This table covers 17 single layers. For each, it gives the effective hole mass and mean nearest-neighbour distance, calculated with PBEsol in VASP.

\begin{tabular}{lrr}
\hline
crystal & hole mass (mₑ) & mean nearest-neighbour distance (Å) \\
\hline
YTe2I2 & 2.59 & 2.8625 \\
Sc2BiSbTe2Se4 & 0.39 & 2.7929 \\
Sn3TeSe5 & 0.37 & 2.7284 \\
ZrHfP2I2 & 0.32 & 2.6616 \\
W2TeSe3 & 0.47 & 2.5551 \\
ZrSnS4 & 0.45 & 2.5468 \\
ZrHfSn2S8 & 0.34 & 2.5381 \\
W3MoSe8 & 0.48 & 2.5226 \\
Hf2TiSnS8 & 0.33 & 2.4717 \\
Hf2TiS6 & 0.20 & 2.4623 \\
As & 0.07 & 2.4575 \\
Al4TeSe2S & 0.23 & 2.4300 \\
PdSe2 & 1.03 & 2.4048 \\
WS2 & 0.40 & 2.3994 \\
Zr3Cl4F2 & 0.50 & 2.3917 \\
HfO2 & 1.58 & 2.0858 \\
B2SeC & 0.25 & 1.7373 \\
\hline
\end{tabular}

Mean nearest-neighbour distance and effective hole mass vary without a clear pattern across the table. For effective hole mass, YTe2I2 stands at the top with 2.59 mₑ. As stands at the bottom with 0.07 mₑ.